Crystals of the Cu3Au type: longitudinal speed of sound, lattice parameter a and shear modulus

Calculations with PBEsol in GPAW gave the longitudinal speed of sound, lattice parameter a and shear modulus of 8 crystals of the Cu3Au type. The table shows the results.

| crystal | longitudinal speed of sound (km/s) | a (Å) | shear modulus (GPa) |
|---|---|---|---|
| Ni3Si | 6.999 | 3.466 | 118.16 |
| TiCo3 | 6.959 | 3.556 | 123.97 |
| FeRu3 | 6.754 | 3.703 | 182.23 |
| PdMo3 | 6.141 | 3.914 | 109.76 |
| ZrCo3 | 5.843 | 3.691 | 79.30 |
| HfAl3 | 5.608 | 4.062 | 68.48 |
| VZn3 | 5.551 | 3.761 | 75.76 |
| Fe3Ag | 5.400 | 3.705 | 61.90 |

The smallest lattice parameter a belongs to Ni3Si (3.466 Å). The largest belongs to HfAl3 (4.062 Å). The lattice parameter a and the longitudinal speed of sound tend to move in opposite directions. A larger lattice parameter a usually goes with a lower longitudinal speed of sound. PdMo3 and Fe3Ag break the pattern. The lattice parameter a is 3.914 Å for PdMo3 and 3.705 Å for Fe3Ag. The longitudinal speed of sound is 6.141 km/s for PdMo3 and 5.400 km/s for Fe3Ag, so that of PdMo3 is higher. With 3.703 Å and 3.705 Å, FeRu3 and Fe3Ag hardly differ in lattice parameter a. In longitudinal speed of sound they clearly do, with 6.754 km/s and 5.400 km/s.